Computed density, formation energy and mean nearest-neighbour distance for crystals that contain platinum

Listed here are 12 crystals that contain platinum with their density, formation energy and mean nearest-neighbour distance, calculated with rVV10 in the unnamed code.

```
crystal,structure,density (g/cm³),formation energy (eV/atom),mean nearest-neighbour distance (Å)
PtSnS4,P-3m1,5.7,-0.47,2.5263
PtSnSe4,P-3m1,7.2,-0.32,2.6788
PtTeSe,P-3m1,9.2,-0.32,2.6653
Pt3PbSe4S4,P2/m,7.9,-0.29,2.5393
PtS2,CdI2 type,7.5,-0.47,2.4335
PtSn2Se3S3,Cm,6.0,-0.40,2.5759
PtWSe2S2,P2/m,7.8,-0.30,2.4967
HfPtTe2Se2,P3m1,8.1,-0.66,2.7132
PtSnTe4,P-3m1,7.7,-0.23,2.9134
CrPtS4,P2/m,5.7,-0.55,2.4000
PtS2,P6_3/mmc,7.5,0.07,2.4873
Pt3Se2S4,P-3m1,8.0,-0.42,2.4716
```

PtS2 (P6_3/mmc) has the highest formation energy, at 0.07 eV/atom, and HfPtTe2Se2 the lowest, at -0.66 eV/atom. The formation energy and the mean nearest-neighbour distance show no clear relation in this table. Replacing one element by the next in its group raises the formation energy each time: PtSnS4 -0.47 eV/atom, PtSnSe4 -0.32 eV/atom, PtSnTe4 -0.23 eV/atom.